# Calculated band gap and effective electron mass of sheets that contain selenium

For 11 sheets that contain selenium, the table shows band gap and effective electron mass. These are results of PBE calculations run in GPAW 26.7.0. The structures had been relaxed beforehand with PBEsol.

```
crystal      band gap (eV)  electron mass (mₑ)
Bi2Sb2Te5Se            0.7                0.10
HgSbSe3                0.6                0.14
Hg2Sb2Se5S             0.7                0.17
Sc2Bi2Te5Se            1.1                0.18
AlGa2In3Se6            1.9                0.18
Al2GaIn3Se6            2.0                0.20
ScSbSe3                1.2                0.21
HgSbSe2S               0.8                0.22
HgSbSeS2               1.1                0.33
Mo2Se3S                1.6                0.60
Pb2SeSO6               3.5                0.94
```

At the top of the range in effective electron mass stands Pb2SeSO6, with 0.94 mₑ. At the bottom stands Bi2Sb2Te5Se, with 0.10 mₑ. As a rule, though with exceptions, a crystal with a larger effective electron mass here also has a larger band gap. One exception: HgSbSe2S has a larger effective electron mass than AlGa2In3Se6, 0.22 mₑ against 0.18 mₑ, but a smaller band gap, 0.8 eV against 1.9 eV. The 5 crystals that contain sulfur have a mean effective electron mass of 0.45 mₑ. The others average 0.17 mₑ.